## Point defects in crystals that contain zirconium: density of states near the Fermi level and outward shift of the neighbours

Calculations with GPAW at the PBE level furnish the density of states near the Fermi level and outward shift of the neighbours of the 6 point defects in crystals that contain zirconium collected in the following table.

```
crystal    crystal structure                                     defect  DOS within 0.4 eV of the Fermi level (states/eV per atom)  mean outward shift of neighbours (Å)
ZrB2                  P6/mmm               Zr vacancy, cell of 23 atoms                                                      0.185                                  0.00
ZrN                rock salt                N vacancy, cell of 31 atoms                                                      0.360                                  0.05
ZrOs               CsCl type        Zr-on-Os antisite, cell of 32 atoms                                                      0.426                                  0.05
MgZrCu2C2             P4/mmm                C vacancy, cell of 23 atoms                                                      0.509                                 −0.09
Zr6CN3                    R3  N vacancy (site 1 of 3), cell of 29 atoms                                                      0.590                                  0.07
ZrHfMo4                F-43m        Zr-on-Hf antisite, cell of 24 atoms                                                      0.620                                  0.00
```

The density of states near the Fermi level is highest for the Zr-on-Hf antisite in ZrHfMo4, with 0.620 states/eV per atom, and lowest for the Zr vacancy in ZrB2, with 0.185 states/eV per atom. The outward shift of the neighbours does not appear to follow the density of states near the Fermi level in any consistent way here.